**Calculated values: minimum direct gaps of crystals that contain oxygen**

The following 11 crystals that contain oxygen are shown with minimum direct gaps. The calculations used PBE and were run in CP2K. The structures were relaxed with rev-vdW-DF2 before these calculations. The mean atomic mass needs no calculation. The formula alone fixes it.

| crystal | mean atomic mass (u) | minimum direct gap (eV) |
|---|---|---|
| CdSn5O6 (P4mm) | 67 | 1.1 |
| SrSn3O4 (Cm) | 63 | 0.9 |
| GeSn5O6 (P4mm) | 64 | 1.4 |
| SrSnO2 (P4mm) | 60 | 1.3 |
| ZnSn3O4 (P4mm) | 61 | 1.6 |
| WBr2O2 (Pmma) | 75 | 0.8 |
| MgSn5O6 (P4mm) | 59 | 1.6 |
| MgSnO2 (P4/nmm) | 44 | 1.8 |
| CaSnO2 (P4mm) | 48 | 1.8 |
| BaSnO2 (P4mm) | 72 | 1.3 |
| MgSn3O4 (P4mm) | 56 | 1.8 |

- In general, the higher the mean atomic mass, the smaller the minimum direct gap.
- Compare BaSnO2 and SrSn3O4. The mean atomic mass is higher for BaSnO2 (72 u) than for SrSn3O4 (63 u). The minimum direct gap is larger for BaSnO2 (1.3 eV) than for SrSn3O4 (0.9 eV).
- The mean atomic mass of SrSn3O4 (63 u) is close to that of GeSn5O6 (64 u). The minimum direct gap, though, is 0.9 eV for SrSn3O4 and 1.4 eV for GeSn5O6.